Below you'll find the maximum shift of a host atom, outward shift of the neighbours and gap between filled and empty levels of 11 point defects in crystals that contain mercury. Everything was calculated in the unnamed code at the PBE level.

| crystal | crystal structure | defect | max. shift of a host atom (Å) | mean outward shift of neighbours (Å) | gap between filled and empty levels (eV) |
|---|---|---|---|---|---|
| Zn3Hg3Te2Se3S | P31m | Se vacancy, cell of 35 atoms | 2.207 | −0.2 | 0.58 |
| Mg4ZnHgSe2S4 | Cm | Mg vacancy (site 3 of 4), cell of 23 atoms | 0.855 | 0.3 | 1.19 |
| MgHgS2 | P-4m2 | S vacancy, cell of 31 atoms | 0.739 | −0.2 | 1.51 |
| CdHg2Se3 | P3m1 | Hg-on-Se antisite (next to 4 Hg), cell of 24 atoms | 0.569 | 0.2 | 0.12 |
| Hg2TeSe | P-4m2 | Hg-on-Se antisite, cell of 32 atoms | 0.328 | 0.3 | 0.00 |
| CsHgF3 | P4/mmm | F vacancy (site 1 of 2), +2% biaxial strain in the (001) plane, cell of 29 atoms | 0.288 | 0.0 | 0.00 |
| CdHgTeS | P3m1 | Hg vacancy, cell of 35 atoms | 0.257 | 0.0 | 0.00 |
| ZnHg2SeS2 | P3m1 | Hg-on-Zn antisite, cell of 24 atoms | 0.213 | 0.2 | 0.00 |
| Zn7HgSe2S6 | Cm | Zn vacancy (site 5 of 7), cell of 31 atoms | 0.174 | −0.1 | 0.00 |
| Cu2HgSnSe4 | I-42m | Cu vacancy, cell of 31 atoms | 0.127 | −0.1 | 0.00 |
| Cd3Hg2SeS4 | R3m | Se-on-S antisite (site 3 of 4), cell of 30 atoms | 0.121 | 0.1 | 0.04 |

In most cases, a crystal with a larger gap between filled and empty levels also has a larger maximum shift of a host atom. It doesn't hold for the Se-on-S antisite in Cd3Hg2SeS4 compared with the Hg-on-Se antisite in Hg2TeSe. Its gap between filled and empty levels is larger (0.04 eV against 0.00 eV), yet its maximum shift of a host atom, at 0.121 Å, is smaller than that of the Hg-on-Se antisite in Hg2TeSe, at 0.328 Å. The 3 crystals that contain tellurium have a mean maximum shift of a host atom of 0.931 Å, the rest 0.386 Å. Of all the crystals listed, the Se vacancy in Zn3Hg3Te2Se3S comes out with the largest maximum shift of a host atom, 2.207 Å, while the Se-on-S antisite in Cd3Hg2SeS4 has the smallest, 0.121 Å.